Table of crystals that contain copper with density and mean nearest-neighbour distance

This table holds density and mean nearest-neighbour distance of 9 crystals that contain copper. None of it is measured. I calculated everything with CHGNet 0.3.0 in the chgnet package. The mean atomic mass is not computed. I derived it from the formula.

| crystal | structure | density (g/cm³) | mean nearest-neighbour distance (Å) | mean atomic mass (u) |
|---|---|---|---|---|
| CuSn | NiAs type | 7.794 | 2.634 | 91.1 |
| YFeCu | Imma | 7.012 | 2.698 | 69.4 |
| NiCu | WC type | 9.066 | 2.507 | 61.1 |
| CdCu2SnS4 | I-42m | 4.646 | 2.376 | 60.8 |
| Cu3TeS3Cl | R3m | 4.558 | 2.328 | 56.2 |
| MnCu2SnS4 | I-4 | 4.329 | 2.341 | 53.6 |
| Ba2CoCuO6 | P-3m1 | 5.843 | 2.095 | 49.3 |
| AlIn2Cu3O6 | C2/m | 5.862 | 1.914 | 45.3 |
| TiAl4Cu | Amm2 | 4.027 | 2.733 | 36.6 |

Of all entries, NiCu has the highest density (9.066 g/cm³) and TiAl4Cu the lowest (4.027 g/cm³). Crystals with a higher mean atomic mass mostly have a higher density too. Cu3TeS3Cl and AlIn2Cu3O6 go against this. Cu3TeS3Cl has the higher mean atomic mass (56.2 u against 45.3 u), yet its density is lower: 4.558 g/cm³ against 5.862 g/cm³. The heavier atoms of Cu3TeS3Cl do not make it the denser of the two. Its volume per atom is 20.49 Å³, compared with 12.82 Å³ for AlIn2Cu3O6, and this larger volume is what lowers its density. The mean atomic mass hardly differs between NiCu (61.1 u) and CdCu2SnS4 (60.8 u). The density does: 9.066 g/cm³ against 4.646 g/cm³.